# Tantalum-doped crystals that contain nitrogen and their calculated change in volume per atom, density of states near the Fermi level and distance to the site's neighbours

The following table summarizes the change in volume per atom, density of states near the Fermi level and distance to the site's neighbours calculated for 9 tantalum-doped crystals that contain nitrogen, where every calculation used PBEsol in the unnamed plane-wave code.

```
crystal     crystal structure                                                                defect  change in volume (%)  DOS within 0.4 eV of the Fermi level (states/eV per atom)  mean distance to neighbours (Å)
ZrHfN                  Pmn2_1                                            Ta-doped, cell of 24 atoms                 −1.33                                                       0.45                             2.18
PaN                 rock salt                                            Ta-doped, cell of 54 atoms                 −1.32                                                       0.83                             2.27
Zr2TiN3                 P-3m1                                            Ta-doped, cell of 24 atoms                 −1.12                                                       0.35                             2.20
Sc4InN3              P6_3/mmc                                            Ta-doped, cell of 48 atoms                 −0.71                                                       0.26                             2.08
ZrVN2                   P-3m1  Ta-doped, −4.5% biaxial strain in the (0001) plane, cell of 36 atoms                 −0.25                                                       0.52                             2.24
Zr2NbC2N                P-3m1                                            Ta-doped, cell of 24 atoms                 −0.09                                                       0.27                             2.24
Zr3Hf2NbN6               P3m1                                            Ta-doped, cell of 48 atoms                 −0.02                                                       0.28                             2.20
WN                   P6_3/mmc                                            Ta-doped, cell of 32 atoms                  0.37                                                       0.34                             2.23
W3Mo2N5                    Cm                                            Ta-doped, cell of 30 atoms                  0.38                                                       0.50                             2.17
```

Comparing the change in volume per atom with the density of states near the Fermi level, we find no clear trend in this table.